Below you will find change in volume per atom and distance to the site's neighbours of 19 point defects in crystals that contain cadmium. The numbers come from PBE calculations run in SIESTA 5.4.2.

```
crystal     crystal structure                                                              defect  change in volume (%)  mean distance to neighbours (Å)
CdHClO                 P6_3mc                                           P-doped, cell of 32 atoms                 5.515                            1.431
ZnCdO2                   P3m1                   12.5% N, −2.4% biaxial strain in the (0001) plane                 0.540                            2.121
CdSnO3                    R32                                          Sb-doped, cell of 30 atoms                 0.948                            2.129
Zn6CdO7                  C2/m                                                             14.3% N                 0.039                            2.219
CaCdF4                   Pmmn                                          Sb-doped, cell of 24 atoms                 3.449                            2.366
Zn3CdSeS3                P3m1  Al-doped, +3% biaxial strain in the (0001) plane, cell of 32 atoms                 0.698                            2.380
Mg2Zn3CdS6               P3m1                                                             16.7% P                 0.365                            2.423
Sr5CdO6                  Pmmm                                          La-doped, cell of 24 atoms                 2.581                            2.487
ZnCd3Se4                P-43m                                          Ga-doped, cell of 32 atoms                 1.482                            2.553
MgCd4Se4S                Imm2                                                              25% As                −0.436                            2.695
ZnCdSeS                  P3m1                                          Cl-doped, cell of 32 atoms                 1.717                            2.697
Cd5TeSe2S2              I-4m2                                                              10% Ga                 0.103                            2.704
CdS2                     Pa-3                                                            6.25% Cl                 1.130                            2.744
Zn2Cd2HgS5                R3m                                                              20% Bi                 9.591                            2.825
MgCd2S3                Pmn2_1                                                            16.7% Sb                 4.648                            2.859
Cd5HgTe3S3               P3m1                                                            11.1% Bi                 0.335                            2.860
CsCdF3       cubic perovskite                                          Ba-doped, cell of 40 atoms                 0.967                            2.955
Cd3TeSeS                 P3m1                                                               25% I                 4.744                            3.096
Cd6SnSb                P4/mmm                                                            4.17% Pb                 1.402                            3.308
```

The distance to the site's neighbours is largest for Cd6SnSb with 4.17% Pb, at 3.308 Å, and smallest for P-doped CdHClO, at 1.431 Å. Knowing the change in volume per atom of a crystal here tells you little about its distance to the site's neighbours.